**Computed maximum shift of a host atom, outward shift of the neighbours and defect formation energy for point defects in crystals that contain silver**

We calculated the maximum shift of a host atom, outward shift of the neighbours and defect formation energy of 11 point defects in crystals that contain silver. The calculations used PET-MAD-S 1.6 and were run in UPET.

```
crystal     crystal structure                                                       defect  max. shift of a host atom (Å)  mean outward shift of neighbours (Å)  defect formation energy (eV)
CaAg                     Cmcm                                 Ag vacancy, cell of 23 atoms                          0.091                                  0.01                          0.74
ZnAg6Sn                  Pmm2                          Ag-on-Sn antisite, cell of 32 atoms                          0.041                                 −0.03                          0.01
Ag6AuPd                P4/mmm                          Ag-on-Au antisite, cell of 32 atoms                          0.013                                  0.00                          0.17
Al3Ag                    Cmmm                          Al-on-Ag antisite, cell of 32 atoms                          0.035                                 −0.01                          0.00
In2CuAgS4               P-4m2                          In-on-Cu antisite, cell of 32 atoms                          0.193                                  0.19                          1.37
Li2InAg                 F-43m  Ag-on-Li antisite (next to 4 Ag and 4 Li), cell of 32 atoms                          0.037                                  0.00                          0.55
Rb2AgPdF6              I4/mmm                                 Rb vacancy, cell of 29 atoms                          0.112                                  0.06                          4.10
AgMo3                    P2/m           Ag-on-Mo antisite (14-fold site), cell of 24 atoms                          0.109                                  0.01                         −0.12
Cu2AgSn                  Cmcm                          Ag-on-Cu antisite, cell of 32 atoms                          0.160                                  0.04                          0.15
Ag3Au                   P-6m2         Ag vacancy (next to 9 Ag and 3 Au), cell of 35 atoms                          0.038                                 −0.03                          0.83
AlCu3Ag3Sn                 Pm                                 Al vacancy, cell of 31 atoms                          0.107                                  0.00                          1.61
```

Of the crystals in the table, 3 contain copper. They average 0.08 Å in outward shift of the neighbours. The remaining crystals average 0.00 Å. Crystals with a larger outward shift of the neighbours mostly have a larger maximum shift of a host atom as well. The Ag-on-Au antisite in Ag6AuPd and the Ag-on-Sn antisite in ZnAg6Sn go against this. The Ag-on-Au antisite in Ag6AuPd has a larger outward shift of the neighbours (0.00 Å against −0.03 Å), yet its maximum shift of a host atom is smaller (0.013 Å against 0.041 Å).